Results for crystals of space group I4_1/amd that contain fluorine: calculated volume per atom and lattice parameter c

Listed below are the volume per atom and lattice parameter c of 7 crystals of space group I4_1/amd that contain fluorine, as obtained from calculations at the PBE level with Quantum ESPRESSO. The mean atomic mass given in the table is not a calculated quantity. It follows directly from the chemical formula.

```
crystal  volume per atom (Å³)  mean atomic mass (u)  c (Å)
ZnHgF4                 12.932                  57.0  10.59
CaZnF4                 12.369                  30.2  10.54
MgZnF4                 10.669                  27.6  10.08
LiCoF4                 12.881                  23.6   7.51
LiMnF4                 11.756                  23.0   7.11
LiFeF4                 11.723                  23.1   6.90
LiCrF4                 11.217                  22.5   6.85
```

ZnHgF4 shows the largest lattice parameter c in the set, 10.59 Å, while the smallest lattice parameter c, 6.85 Å, is found for LiCrF4. In the majority of cases, the crystals of larger lattice parameter c are also those of higher mean atomic mass. One departure from the trend concerns LiMnF4 and LiFeF4. With 7.11 Å against 6.90 Å, LiMnF4 has the larger lattice parameter c, but its mean atomic mass (23.0 u) is lower than that of LiFeF4 (23.1 u). Although ZnHgF4 and CaZnF4 are close in lattice parameter c, at 10.59 Å and 10.54 Å, their mean atomic mass differs markedly, being 57.0 u and 30.2 u respectively.